Calculated density, volume per atom and lattice parameter c for crystals of space group Pmm2 that contain sulfur

Here we look at 16 crystals of space group Pmm2 that contain sulfur. The table shows their density, volume per atom and lattice parameter c. We calculated these values with PET-OMat-S+D3(BJ), using UPET. One column is different from the others. The mean atomic mass comes from the formula, not from the calculations.

```
crystal       density (g/cm³)  volume per atom (Å³)  c (Å)  mean atomic mass (u)
ScAgTeS                   5.9                 22.16  4.406                  78.1
YAgTeS                    6.0                 24.56  4.461                  89.1
AlAuSeS                   6.7                 20.69  5.289                  83.7
WMo3S8                    5.7                 17.53  5.459                  60.7
W3MoS8                    7.1                 17.60  5.462                  75.3
Mo2SeS3                   5.6                 18.02  5.501                  61.2
W2SeS3                    8.2                 18.21  5.507                  90.5
Zn3CdS4                   4.4                 20.75  5.508                  54.6
W3MoSe4S4                 8.1                 18.70  5.562                  91.0
W2Se3S                    9.1                 19.40  5.619                 106.1
ZnCd3SeS3                 4.9                 24.48  5.834                  72.2
ZnCd3Se2S2                5.1                 25.30  5.889                  78.1
ZnHgTeS                   6.6                 26.83  6.036                 106.4
Cd4Se3S                   5.4                 27.77  6.051                  89.8
Cd4Te2SeS                 5.5                 30.64  6.235                 102.0
Cd2Hg2Te2SeS              6.6                 31.00  6.244                 124.0
```

Let us start with the lattice parameter c. Cd2Hg2Te2SeS has the largest lattice parameter c in the table, at 6.244 Å. ScAgTeS has the smallest, at 4.406 Å. The lattice parameter c and the volume per atom tend to move together. Where the lattice parameter c is larger, the volume per atom is usually larger too. A few crystals may not follow this.

Be careful with this trend. For W3MoSe4S4, the lattice parameter c is 5.562 Å and the volume per atom is 18.70 Å³. For YAgTeS, the lattice parameter c is 4.461 Å and the volume per atom is 24.56 Å³. Here the larger lattice parameter c comes with a volume per atom that is smaller. Mo2SeS3 and ScAgTeS give a further exception. Look first at the lattice parameter c. Mo2SeS3 has 5.501 Å, and ScAgTeS has 4.406 Å. Now look at the volume per atom. Mo2SeS3 has 18.02 Å³, and ScAgTeS has 22.16 Å³. So the volume per atom of Mo2SeS3 is smaller, even though its lattice parameter c is larger. Now split the table into two groups. 6 crystals contain cadmium. Their mean lattice parameter c is 5.960 Å. The remaining crystals have a mean lattice parameter c of 5.330 Å.